**Crystals of two elements, computed net spin moment per atom, Fermi velocity, degree of spin polarisation near the Fermi level and density**

Calculations with WC in Quantum ESPRESSO gave net spin moment per atom, Fermi velocity, degree of spin polarisation near the Fermi level and density for 9 crystals of two elements. The results are listed below.

<table>
<tr><th>crystal</th><th>structure</th><th>net moment per atom (μB)</th><th>mean Fermi velocity (×10⁵ m/s)</th><th>degree of spin polarisation (%)</th><th>density (g/cm³)</th></tr>
<tr><td>AlFe3</td><td>Cu3Au type</td><td>1.713</td><td>2.930</td><td>27.78</td><td>6.893</td></tr>
<tr><td>AlNi3</td><td>Cu3Au type</td><td>0.177</td><td>2.407</td><td>39.30</td><td>7.718</td></tr>
<tr><td>NiPt</td><td>P4/mmm</td><td>0.502</td><td>3.156</td><td>47.21</td><td>16.301</td></tr>
<tr><td>CoPt</td><td>R-3m</td><td>1.071</td><td>4.055</td><td>64.70</td><td>16.051</td></tr>
<tr><td>CoNi</td><td>P4/mmm</td><td>1.203</td><td>3.423</td><td>73.76</td><td>9.353</td></tr>
<tr><td>Ni2Pd</td><td>CdI2 type</td><td>0.552</td><td>2.557</td><td>77.75</td><td>10.237</td></tr>
<tr><td>VSe</td><td>rock salt</td><td>1.379</td><td>2.023</td><td>84.08</td><td>6.075</td></tr>
<tr><td>CoPt</td><td>CsCl type</td><td>1.163</td><td>2.431</td><td>87.32</td><td>16.023</td></tr>
<tr><td>FeO</td><td>rock salt</td><td>2.000</td><td>3.123</td><td>98.88</td><td>6.221</td></tr>
</table>

FeO has the largest net spin moment per atom in the table, 2.000 μB. The smallest net spin moment per atom belongs to AlNi3, with 0.177 μB. A larger net spin moment per atom mostly goes with a lower density. Compare CoPt (R-3m) and AlNi3. For CoPt (R-3m), the net spin moment per atom is 1.071 μB, for AlNi3 it is 0.177 μB. So the net spin moment per atom of CoPt (R-3m) is larger. But the density of CoPt (R-3m), 16.051 g/cm³, is higher than that of AlNi3, 7.718 g/cm³. The mean net spin moment per atom is 0.609 μB for the 4 crystals that contain nickel. It is 1.465 μB for the rest.